The table lists the calculated mean nearest-neighbour distance and lattice parameter c of 6 crystals of space group Cmmm that contain arsenic, obtained with r2SCAN in VASP 6.6.1. Mean atomic masses derive from the formulas, not from the calculations.

| crystal | mean nearest-neighbour distance (Å) | mean atomic mass (u) | c (Å) |
|---|---|---|---|
| HfNi4AsP | 2.314 | 74.17 | 3.6119 |
| ZrHfNi8As4 | 2.397 | 74.21 | 3.7230 |
| Al4Sb3As | 2.883 | 68.52 | 3.4535 |
| Ga4Sb3As | 2.887 | 89.89 | 3.7783 |
| CsAsI4 | 3.017 | 119.24 | 4.3794 |
| In4Sb3As | 3.085 | 112.44 | 3.7648 |

In4Sb3As has the largest mean nearest-neighbour distance in the table, at 3.085 Å, and HfNi4AsP the smallest, at 2.314 Å. The mean nearest-neighbour distance broadly follows the mean atomic mass: crystals whose mean atomic mass is higher mostly have a larger mean nearest-neighbour distance. HfNi4AsP departs from this: its mean atomic mass is higher than that of Al4Sb3As (74.17 u against 68.52 u), yet its mean nearest-neighbour distance is smaller (2.314 Å against 2.883 Å).